### Calculated density of states near the Fermi level and net spin moment per atom of crystals that contain aluminium

The following table gives the density of states near the Fermi level and net spin moment per atom for 8 crystals that contain aluminium. Every entry is the result of an LDA calculation performed with FLEUR MaX-R8.1. I did not relax the structures with the method used for the properties but beforehand, with PBEsol.

```
crystal,structure,DOS within 0.2 eV of the Fermi level (states/eV per atom),net moment per atom (μB)
V3Al,Pm-3n,1.927,0.00
CeAl4,I4/mmm,1.530,0.11
AlFe3,Fm-3m,1.210,1.28
Mn3Al,I4/mmm,1.113,0.28
AlCo,P4/nmm,1.073,0.40
Mn2CrAl,Heusler,0.832,0.24
Mn3AlC,Pm-3m,0.821,0.70
TiAl3N4,P-43m,0.487,0.00
```

The density of states near the Fermi level gives little indication of the net spin moment per atom here. The two do not appear to be related in any clear way.